The following 6 point defects in crystals that contain chlorine were calculated with PBEsol in CP2K 2026.2, and the table gives their gap between filled and empty levels and maximum atomic spin moment. All calculations used geometries relaxed beforehand with PBE.

```
crystal,crystal structure,defect,gap between filled and empty levels (eV),max. spin moment of an atom (μB)
Rb2CaSnCl6,R3,"Cl vacancy (site 1 of 2), cell of 29 atoms",0.81,0.85
LaCl3,P6_3/m,"Se-doped, cell of 24 atoms",0.51,0.83
Ca3PCl3,Pm-3m,"Ge-doped, cell of 28 atoms",0.00,0.59
NaLiBrCl,R3m,"Te-doped, −1.5% biaxial strain in the (0001) plane, cell of 28 atoms",0.00,0.74
CsRbZrCl6,F-43m,"Rb vacancy, cell of 35 atoms",0.00,0.04
Li2BrCl,P4/mmm,"H interstitial, cell of 33 atoms",1.77,0.77
```

Crystals with a larger gap between filled and empty levels tend to have a larger maximum atomic spin moment as well, though not in every case. A counterexample is the H interstitial in Li2BrCl against the Cl vacancy in Rb2CaSnCl6: its gap between filled and empty levels is larger (1.77 eV against 0.81 eV), but its maximum atomic spin moment of 0.77 μB is smaller than the 0.85 μB of the Cl vacancy in Rb2CaSnCl6.